This table covers 10 crystals that contain palladium. It gives their density, elastic constant C11 and longitudinal speed of sound, calculated with PBE. The program was VASP. Volumes from PBE tend to be slightly too large. So the densities are slightly too low.

```
crystal     structure  density (g/cm³)  C11 (GPa)  longitudinal speed of sound (km/s)
ZrFePdSi2       I-4m2              6.9      266.9                                 6.5
TiPd3      Cu3Au type             10.1      266.7                                 5.4
Co3Pd      Cu3Au type              9.7      266.6                                 5.7
PdO          P4_2/mmc              7.9      211.9                                 5.1
Pd3Ge      Cu3Au type             10.7      208.9                                 4.6
AlPd        CsCl type              7.6      190.9                                 5.4
CaPd5          P6/mmm              8.6      173.1                                 4.6
MgPd3      Cu3Au type              9.1      156.7                                 4.5
LuZnAlPd        F-43m              8.9      120.9                                 3.8
BaLiPdH3     P6_3/mmc              4.7       72.4                                 3.6
```

ZrFePdSi2 has the highest longitudinal speed of sound in the table, 6.5 km/s. BaLiPdH3 has the lowest longitudinal speed of sound, 3.6 km/s. In most cases a higher longitudinal speed of sound goes with a higher elastic constant C11. This is a tendency, not a law. Compare AlPd and PdO. The longitudinal speed of sound of AlPd is higher: 5.4 km/s against 5.1 km/s. But its elastic constant C11 is lower: 190.9 GPa against 211.9 GPa.